In the table, 6 sheets that contain iron are given with their density of states near the Fermi level, maximum atomic spin moment and energy above the bulk, which were obtained from rVV10 calculations in the unnamed code.

| crystal | form | DOS within 0.2 eV of the Fermi level (states/eV per atom) | max. spin moment of an atom (μB) | energy above the bulk (J/m²) |
|---|---|---|---|---|
| FeI2 | 2 layers | 1.1 | 3.424 | 0.311 |
| FeBr2 | 4 layers | 1.0 | 3.468 | 0.305 |
| FeClO | 2 layers | 1.0 | 3.142 | 0.314 |
| MnFePBr | 2 layers | 0.7 | 2.458 | 0.547 |
| Fe2P2Se3S3 | 2 layers | 0.6 | 3.223 | 0.369 |
| CdFeBr4 | single layer | 0.6 | 3.476 | 0.267 |

When the crystals are compared by energy above the bulk, those with the higher values are mostly found to have a smaller maximum atomic spin moment. Fe2P2Se3S3 and FeClO go against this. Although the energy above the bulk of Fe2P2Se3S3 (0.369 J/m²) is higher than that of FeClO (0.314 J/m²), a larger maximum atomic spin moment is obtained for Fe2P2Se3S3: 3.223 μB against 3.142 μB. The energy above the bulk of MnFePBr, 0.547 J/m², is the highest value in the table. At the other end, 0.267 J/m² is obtained for CdFeBr4.